**Point defects in crystals that contain nitrogen: computed distance to the site's neighbours, maximum gap near the Fermi level and change in volume per atom**

We calculated the distance to the site's neighbours, maximum gap near the Fermi level and change in volume per atom of 11 point defects in crystals that contain nitrogen. The method was r2SCAN, and the program was VASP. The results are in the table.

| crystal | crystal structure | defect | mean distance to neighbours (Å) | max. gap near the Fermi level (eV) | change in volume (%) |
|---|---|---|---|---|---|
| YN | rock salt | Ti-doped, cell of 32 atoms | 2.31 | 0.699 | −2.2 |
| YSc4N5 | C2/m | Ti-doped, cell of 30 atoms | 2.19 | 0.348 | −1.5 |
| Sc4AlN5 | Immm | 20% O | 2.26 | 0.959 | −0.4 |
| GaAl3N4 | Cm | Si-doped, cell of 32 atoms | 1.78 | 4.191 | −0.2 |
| GaAlN2 | Cm | 12.5% Si | 1.78 | 3.404 | −0.2 |
| Y2Sc5InN8 | C222 | Cd-doped, cell of 32 atoms | 2.44 | 1.148 | 1.1 |
| GaN | wurtzite | 5.56% Au | 2.18 | 1.001 | 1.9 |
| CaCd2C3N6 | C2/m | 5.56% O | 1.22 | 2.703 | 1.9 |
| InAlN2 | P3m1 | 6.25% S | 2.45 | 0.858 | 3.7 |
| Al3Ga2InN6 | Pm | As-doped, cell of 24 atoms | 2.29 | 0.319 | 6.6 |
| SiN2 | Pa-3 | Sb-doped, cell of 24 atoms | 2.15 | 2.990 | 7.6 |

The largest change in volume per atom belonged to Sb-doped SiN2. It came to 7.6 %. The smallest belonged to Ti-doped YN, at −2.2 %. In these crystals, the change in volume per atom did not follow the maximum gap near the Fermi level in any clear way. Among the crystals that contain yttrium, 3 in all, the change in volume per atom averaged −0.9 %. The remaining crystals averaged 2.6 %.